Calculated density and volume per atom for crystals that contain calcium

Below are density and volume per atom for 11 crystals that contain calcium. The values come from MACE-MPA-0 calculations run in MACE. The formula alone gives the mean atomic mass. It is not an output of the calculations.

| crystal | structure | density (g/cm³) | volume per atom (Å³) | mean atomic mass (u) |
|---|---|---|---|---|
| CaMg4Mn | P-6m2 | 2.1 | 24.9 | 32.04 |
| Ca3GaN3 | P4/mmm | 3.3 | 16.5 | 33.14 |
| CaFe2Si4O12 | C2 | 3.4 | 11.8 | 24.01 |
| CaFeF4 | I4/mcm | 3.6 | 13.3 | 28.65 |
| CaLi4ZnSn2 | R-3m | 3.9 | 20.0 | 46.33 |
| CaCd3C4O12 | P-1 | 4.1 | 12.5 | 30.87 |
| Ca3ZrSn2O9 | Cmmm | 4.7 | 13.8 | 39.52 |
| Ca3PbSe4 | Pmmm | 4.8 | 27.7 | 80.41 |
| Ca2ZnCdO4 | Pmm2 | 5.2 | 13.0 | 40.24 |
| Ca2TaSbO6 | P4/mmm | 5.6 | 14.2 | 47.89 |
| CaRh2P2 | I4/mmm | 6.4 | 15.9 | 61.57 |

Of all entries, CaRh2P2 shows the highest density (6.4 g/cm³) and CaMg4Mn the lowest (2.1 g/cm³). Crystals with a higher mean atomic mass mostly have a higher density as well. CaMg4Mn and CaFe2Si4O12 go against this. CaMg4Mn has the higher mean atomic mass (32.04 u against 24.01 u), yet its density is lower: 2.1 g/cm³ against 3.4 g/cm³. More room per atom explains why CaMg4Mn falls below CaFe2Si4O12 in density. The volume per atom is 24.9 Å³ for CaMg4Mn and 11.8 Å³ for CaFe2Si4O12. With density equal to mean atomic mass over volume per atom, this outweighs the heavier atoms of CaMg4Mn. The same break shows for Ca3GaN3 against CaFeF4. With the higher mean atomic mass, 33.14 u against 28.65 u, Ca3GaN3 still has a density that is lower, 3.3 g/cm³ against 3.6 g/cm³. The heavier atoms of Ca3GaN3 would raise its density, but they take up more room: 16.5 Å³ per atom, versus 13.3 Å³ for CaFeF4. Since density is mean atomic mass over volume per atom, this is what makes Ca3GaN3 the less dense crystal.